## Crystals of three elements and their calculated band gaps

The following table holds calculated values. It gives the band gaps for 10 crystals of three elements. The calculations used PBEsol+D3 in GPAW. Before these calculations, the structures were relaxed with another method. That method was r2SCAN. The mean atomic mass is fixed by the composition. It was not calculated.

| crystal | structure | mean atomic mass (u) | band gap (eV) |
|---|---|---|---|
| Ga3SbP2 | P3m1 | 65.5 | 0.00 |
| Ga6AsN5 | P31m | 46.9 | 0.99 |
| CaLiN | Pnma | 20.3 | 1.38 |
| KBaI3 | P4/mbm | 111.4 | 3.26 |
| CaCuSb | P6_3/mmc | 75.1 | 0.00 |
| GaInP2 | P3m1 | 61.6 | 0.60 |
| KBaI3 | R-3 | 111.4 | 4.02 |
| NaGaF4 | Cmcm | 28.1 | 4.91 |
| In3SbAs2 | Cm | 102.7 | 0.00 |
| BaAl3Cu | I4mm | 56.4 | 0.00 |

Sorting these crystals by band gap gives no clear pattern in the mean atomic mass. Consider the 3 crystals that contain antimony. Their band gap has a mean of 0.00 eV. The other crystals have a mean band gap of 2.17 eV.

One should expect PBEsol+D3 to give band gaps somewhat below the measured values.